## Point defects in crystals that contain tungsten: change in volume per atom and distance to the site's neighbours

Listed below are 6 point defects in crystals that contain tungsten, each with its change in volume per atom and distance to the site's neighbours, all calculated with rev-vdW-DF2 as implemented in VASP.

| crystal | crystal structure | defect | change in volume (%) | mean distance to neighbours (Å) |
|---|---|---|---|---|
| WMoTe3Se | Pm | 16.7% Bi | -0.03 | 2.90 |
| WTe2 | P6_3/mmc | V-doped, cell of 24 atoms | -0.45 | 2.69 |
| WMoTe3S | P3m1 | Br-doped, +2.4% biaxial strain in the (0001) plane, cell of 24 atoms | 1.27 | 2.68 |
| W4Te7Se | Pm | Fe-doped, cell of 24 atoms | -0.06 | 2.61 |
| HfWSe2S2 | P3m1 | Cr-doped, cell of 24 atoms | -3.01 | 2.46 |
| WSeO | P-6m2 | 25% Nb | 0.52 | 2.12 |

In these data, knowledge of the change in volume per atom gives little indication of the distance to the site's neighbours. The change in volume per atom is largest for Br-doped WMoTe3S, at 1.27 %, and smallest for Cr-doped HfWSe2S2, at -3.01 %.